Computed maximum gap near the Fermi level, defect formation energy and maximum shift of a host atom, point defects in crystals that contain germanium

We calculate the maximum gap near the Fermi level, defect formation energy and maximum shift of a host atom of 15 point defects in crystals that contain germanium with rVV10, using the unnamed plane-wave code, and collect the results in the table below.

```
crystal      crystal structure                                             defect  max. gap near the Fermi level (eV)  defect formation energy (eV)  max. shift of a host atom (Å)
GeBi4Te7                 P-3m1         Te vacancy (site 1 of 4), cell of 35 atoms                               0.425                         1.669                          0.207
GeSb2S4                    R3m         Sb vacancy (site 2 of 2), cell of 27 atoms                               0.279                         1.180                          0.505
GeBiSbTe4                 R-3m                   O interstitial, cell of 43 atoms                               0.457                        -0.915                          0.513
GeSb2Se4                   R3m         Se vacancy (site 2 of 4), cell of 27 atoms                               0.329                         1.526                          0.141
Ge4SnTe4S                   Cm         Ge vacancy (site 2 of 4), cell of 29 atoms                               0.785                         1.082                          0.167
GeSb4Te7                 P-3m1         Sb vacancy (site 2 of 2), cell of 35 atoms                               0.316                         1.646                          0.225
Ge3As2P                   C2/m                   O interstitial, cell of 37 atoms                               0.311                        -2.072                          0.147
Ge4TeSe2S                   Pm                Ge-on-Te antisite, cell of 32 atoms                               0.258                         1.469                          0.348
Ge4TeSeS2                   Pm          S vacancy (site 1 of 2), cell of 31 atoms                               0.382                         2.445                          0.417
ScGe2SbTe5                P3m1        Te vacancy (next to 3 Sc), cell of 35 atoms                               0.584                         2.981                          0.261
GeSnO2                  P4/nmm                  Cu interstitial, cell of 33 atoms                               0.797                         2.519                          0.321
GeBi2Sb2Te7               P3m1         Sb vacancy (site 1 of 2), cell of 35 atoms                               0.394                         2.017                          0.135
GeSnO4                   P-3m1                   H interstitial, cell of 25 atoms                               1.356                        -0.234                          0.352
GeBi3SbSe7                P3m1  Sb-on-Se antisite (site 5 of 7), cell of 36 atoms                               0.216                         1.620                          0.081
GeBi2Te4                  R-3m                  Cu interstitial, cell of 29 atoms                               0.308                         0.918                          0.685
```

In this table, maximum shift of a host atom and defect formation energy show no clear relation. The table places the Cu interstitial in GeBi2Te4 at one end of the maximum shift of a host atom range, with 0.685 Å, and the Sb-on-Se antisite in GeBi3SbSe7 at the other, with 0.081 Å. The Sb vacancy in GeSb2S4 and the O interstitial in GeBiSbTe4 have nearly the same maximum shift of a host atom (0.505 Å and 0.513 Å), but clearly different defect formation energies (1.180 eV and -0.915 eV). The defects are neutral, and their energies refer to atoms exchanged with the pure elements.